Table of lattice parameter a, elastic constant C44, elastic constant C33 and elastic constant C13 for crystals of space group P4mm that contain nitrogen

Calculations with SevenNet-0 in SevenNet 0.13.0 give the lattice parameter a, elastic constant C44, elastic constant C33 and elastic constant C13 of 6 crystals of space group P4mm that contain nitrogen. The table collects the results.

<table>
<tr><th>crystal</th><th>a (Å)</th><th>C44 (GPa)</th><th>C33 (GPa)</th><th>C13 (GPa)</th></tr>
<tr><td>HfW2MoN2</td><td>3.1330</td><td>81.57</td><td>423.66</td><td>220.2</td></tr>
<tr><td>HfTi2MoN4</td><td>3.0829</td><td>46.07</td><td>397.06</td><td>145.2</td></tr>
<tr><td>ZrHfTi2N4</td><td>3.1238</td><td>91.46</td><td>436.79</td><td>195.6</td></tr>
<tr><td>HfVW2N2</td><td>3.1127</td><td>84.34</td><td>506.93</td><td>206.6</td></tr>
<tr><td>HfTi3CN3</td><td>3.0827</td><td>103.70</td><td>529.22</td><td>124.8</td></tr>
<tr><td>Sc2Al3GaN6</td><td>3.0315</td><td>166.55</td><td>371.69</td><td>141.5</td></tr>
</table>

On the whole, the lattice parameter a is larger where the elastic constant C13 is higher. This is a tendency, not a law. HfVW2N2 is an exception. Its elastic constant C13 is higher than that of ZrHfTi2N4 (206.6 GPa against 195.6 GPa). Yet its lattice parameter a, 3.1127 Å, is smaller than that of ZrHfTi2N4, 3.1238 Å.